Computed band gaps for a set of crystals of space group P-6m2

Calculated values of the band gaps are presented for 10 crystals of space group P-6m2. The calculations were carried out with GPAW at the TASK level. The geometries used here were obtained from earlier relaxations with rev-vdW-DF2. The mean atomic mass requires no calculation, as it is fixed by the chemical formula.

```
crystal  band gap (eV)  mean atomic mass (u)
BAs              1.009                    43
WMoTe4           1.000                   132
WMoS4            1.086                    68
WMo3S8           1.127                    61
B2PN             0.194                    17
WMoSe4           1.225                    99
Al2PN            1.831                    25
In2PI            1.274                    97
BN               5.870                    12
BP               1.040                    21
```

The largest band gap in the table belongs to BN (5.870 eV), and the smallest to B2PN (0.194 eV). The data provide no clear evidence of a correlation between the mean atomic mass and the band gap.